# Worked example: Poisson's ratio and Debye temperature of crystals of space group Cmmm

Here are 7 crystals of space group Cmmm together with their Poisson's ratio and Debye temperature. These values are calculated, not measured: the method is HSE06, and the program is the unnamed code. One column is different: the mean atomic mass is simply taken from the formula of each crystal.

| crystal | Poisson's ratio | mean atomic mass (u) | elastic Debye temperature (K) |
|---|---|---|---|
| Co2IrSn3 | 0.2697 | 111.0 | 362 |
| Ti6Co2NiW3 | 0.3720 | 84.6 | 325 |
| Al4Ni3Pt | 0.3701 | 59.9 | 364 |
| Zr3VC4 | 0.1999 | 46.6 | 779 |
| InMoO4 | 0.3119 | 45.8 | 553 |
| GaMoO4 | 0.2827 | 38.3 | 688 |
| AlMoO4 | 0.2544 | 31.2 | 830 |

The highest Poisson's ratio in the table belongs to Ti6Co2NiW3 (0.3720). The lowest belongs to Zr3VC4 (0.1999). As a rule, a higher Poisson's ratio tends to come with a lower Debye temperature in this table, though not in every case. Compare InMoO4 and Co2IrSn3. InMoO4 has the higher Poisson's ratio, 0.3119 against 0.2697. But its Debye temperature, 553 K, is higher than the 362 K of Co2IrSn3.